Results for the volume per atom, density and density of states near the Fermi level of crystals of three elements

Calculations with rSCAN in VASP gave the volume per atom, density and density of states near the Fermi level for 8 crystals of three elements, which are tabulated below. The mean atomic mass in the table was obtained directly from the formula and not from the calculations.

```
crystal   structure  mean atomic mass (u)  volume per atom (Å³)  density (g/cm³)  DOS within 0.2 eV of the Fermi level (states/eV per atom)
LiPtF6          R-3                 39.50                11.624            5.643                                                       0.94
ZrHfN2       P4/mmm                 74.43                11.729           10.538                                                       0.30
Li2GaIr       F-43m                 68.96                13.129            8.721                                                       0.28
Li2GaRh       F-43m                 46.63                13.157            5.885                                                       0.32
Lu2MgC2       P-3m1                 79.65                15.048            8.790                                                       0.04
TiTa3Si4      Pm-3m                 87.88                16.752            8.711                                                       0.55
LiIn2Ir     Heusler                107.20                17.041           10.446                                                       0.35
Li2NbSe2      P-4m2                 52.95                20.476            4.294                                                       0.69
```

- A higher density of states near the Fermi level was, as a rule, accompanied by a lower density.
- The tendency did not hold for ZrHfN2 compared with Lu2MgC2: with a higher density of states near the Fermi level (0.30 states/eV per atom against 0.04 states/eV per atom), ZrHfN2 had a higher density, 10.538 g/cm³ against 8.790 g/cm³.
- LiIn2Ir and Li2GaIr formed a further exception: the density of states near the Fermi level of LiIn2Ir was higher (0.35 states/eV per atom against 0.28 states/eV per atom), whereas its density was higher (10.446 g/cm³ against 8.721 g/cm³).
- The extremes of the density of states near the Fermi level were 0.94 states/eV per atom for LiPtF6 and 0.04 states/eV per atom for Lu2MgC2.